# Calculated substitution energy and distance to the site's neighbours of nitrogen-doped crystals

The values below are calculated with HSE06 in the unnamed code and cover the substitution energy and distance to the site's neighbours of 12 nitrogen-doped crystals.

| crystal | crystal structure | defect | substitution energy (eV) | mean distance to neighbours (Å) |
|---|---|---|---|---|
| CuAsS | Pnma | N-doped, cell of 24 atoms | 2.58 | 1.9273 |
| HgS | zinc blende | N-doped, cell of 32 atoms | 4.39 | 2.1827 |
| In2Ni3Se2 | R-3m | N-doped, cell of 28 atoms | 1.93 | 1.8397 |
| Cu2GeS3 | Imm2 | N-doped, cell of 30 atoms | 2.57 | 1.8901 |
| ScB2 | P6/mmm | N-doped, cell of 24 atoms | 1.00 | 1.8133 |
| NbS | NiAs type | N-doped, cell of 36 atoms | 1.12 | 2.2939 |
| La3GaO | Pm-3m | N-doped, cell of 35 atoms | 2.52 | 2.4852 |
| TaNb2SiC4 | P3m1 | N-doped, cell of 32 atoms | -1.75 | 2.0094 |
| Sc2C | CdI2 type | N-doped, cell of 27 atoms | -2.34 | 2.2555 |
| VB2 | P6/mmm | N-doped, cell of 24 atoms | 4.27 | 1.6261 |
| Ti2O | CdI2 type | N-doped, cell of 27 atoms | 1.29 | 2.0858 |
| YC2 | I4/mmm | N-doped, cell of 24 atoms | -0.89 | 1.3118 |

Of all crystals listed, N-doped La3GaO shows the largest distance to the site's neighbours, at 2.4852 Å, while N-doped YC2 shows the smallest, at 1.3118 Å. Knowing the substitution energy of a crystal here says little about its distance to the site's neighbours. Although the substitution energy of N-doped Cu2GeS3 (2.57 eV) is close to that of N-doped La3GaO (2.52 eV), the two differ clearly in distance to the site's neighbours, with 1.8901 Å and 2.4852 Å.

The energies given here are for neutral defects, with the pure elements as the source and sink of atoms.